We ran PBE calculations in VASP for 9 crystals of three elements. The table shows the resulting densities of states near the Fermi level. Geometries were taken from an earlier relaxation with PBEsol. Mean atomic masses come from the formulas, not from the calculations.

```
crystal	structure	DOS within 0.2 eV of the Fermi level (states/eV per atom)	mean atomic mass (u)
TiMnB	Fmmm	0.764	37.87
CaVSi	P4/nmm	0.693	39.70
Si3Ge2C	Imm2	0.083	40.25
Al3CoCu3	Imm2	0.390	47.22
LiOsO3	R-3c	0.532	49.03
Ni4SiGe3	Cm	0.360	60.09
Cd3Ni3Se4	Pm	0.489	82.92
La2InNi2	P4/mbm	0.657	102.01
Ta2NbRu3	P4/mmm	0.743	126.34
```

There is no clear trend between density of states near the Fermi level and mean atomic mass among these crystals.